### Work function and density of states near the Fermi level of films with (100) faces

The table lists work function and density of states near the Fermi level for 11 films with (100) faces, calculated with revPBE in SIESTA. Geometries come from an earlier relaxation with PBE.

| crystal | crystal structure | film | work function (eV) | DOS within 0.2 eV of the Fermi level (states/eV per atom) |
|---|---|---|---|---|
| La2Sb(100) | I4/mmm | 9.3 Å | 1.9 | 1.3 |
| TiCo2MoSi2(100) | Pmn2_1 | 3.6 Å | 4.2 | 1.2 |
| Hf4CuAu(100) | C2/m | 22.9 Å | 3.2 | 1.0 |
| Fe7Ru2C3(100) | – | 8 Å, Ru at the surface | 3.8 | 0.9 |
| NiIrGe2(100) | Pmn2_1 | 3.6 Å | 4.5 | 0.7 |
| CuSe2(100) | Pnnm | 5.1 Å | 4.9 | 0.6 |
| HfTiSi2(100) | Pmn2_1 | 7.4 Å | 3.4 | 0.6 |
| ZrZnAgC2(100) | I-4m2 | 4.1 Å | 3.0 | 0.6 |
| CaCo2P2(100) | I4/mmm | 7.7 Å | 3.7 | 0.5 |
| LaIrGe3(100) | I4mm | 8.9 Å | 3.8 | 0.4 |
| HfPtSi2(100) | Pmn2_1 | 8.2 Å | 4.0 | 0.4 |

No pattern connecting density of states near the Fermi level and work function emerges from this table.